# Sheets that contain tungsten: band gap and mean nearest-neighbour distance

For 8 sheets that contain tungsten, the band gap and mean nearest-neighbour distance were calculated with PBE+D3(BJ) using VASP. The results are given in the table.

| crystal | form | band gap (eV) | mean nearest-neighbour distance (Å) |
|---|---|---|---|
| NbWSe4 | single layer | 0.00 | 2.5764 |
| W2Mo2Se3S5 | 2 layers | 1.15 | 2.4328 |
| ReWS4 | single layer | 0.00 | 2.3952 |
| WPI | 3 layers | 0.00 | 2.5579 |
| WO2 | single layer | 1.44 | 2.0537 |
| WMo2SnTe8 | single layer | 0.00 | 2.7793 |
| W2Mo2Te3S5 | 2 layers | 1.20 | 2.4769 |
| NbWTe4 | single layer | 0.00 | 2.7436 |

With 2.7793 Å, the mean nearest-neighbour distance of WMo2SnTe8 is the largest in the set. With 2.0537 Å, that of WO2 is the smallest. The band gap tends to decrease as the mean nearest-neighbour distance increases: crystals whose mean nearest-neighbour distance is larger mostly have a smaller band gap. W2Mo2Te3S5 and ReWS4 do not follow this trend. W2Mo2Te3S5 has the larger mean nearest-neighbour distance (2.4769 Å against 2.3952 Å), but its band gap is larger (1.20 eV against 0.00 eV).